Density and volume per atom for a set of crystals of two elements

For 11 crystals of two elements, the density and volume per atom below were calculated with PBEsol+D3(BJ) in Quantum ESPRESSO 7.5. The mean atomic mass follows directly from the formula and is not a calculated value.

| crystal | structure | mean atomic mass (u) | density (g/cm³) | volume per atom (Å³) |
|---|---|---|---|---|
| HgS | rock salt | 116.33 | 9.8 | 19.6 |
| Mg3As2 | Pn-3m | 44.55 | 3.3 | 22.5 |
| CdS | wurtzite | 72.23 | 5.0 | 24.1 |
| CaF2 | fluorite | 26.02 | 3.3 | 13.0 |
| P3N5 | Imm2 | 20.37 | 3.7 | 9.1 |
| CaC2 | I4/mmm | 21.37 | 2.4 | 14.9 |
| AlP | zinc blende | 28.98 | 2.4 | 20.0 |
| RbF | rock salt | 52.23 | 4.1 | 21.1 |
| GaN | rock salt | 41.87 | 7.5 | 9.2 |
| HgS | P6_3mc | 116.33 | 7.8 | 24.7 |
| NaH | P6_3/mmc | 12.00 | 1.3 | 15.3 |

Of these, HgS (rock salt) has the highest density (9.8 g/cm³) and NaH the lowest density (1.3 g/cm³). Crystals with a higher density mostly have a higher mean atomic mass. P3N5 breaks this tendency: its density is higher than that of AlP (3.7 g/cm³ against 2.4 g/cm³), yet its mean atomic mass is lower (20.37 u against 28.98 u). Compare the volumes per atom: 20.0 Å³ for AlP, 9.1 Å³ for P3N5. The extra room taken by each atom explains why AlP is less dense despite its heavier atoms. Averaged over the 3 crystals that contain sulfur, the density is 7.5 g/cm³, against 3.5 g/cm³ for the others.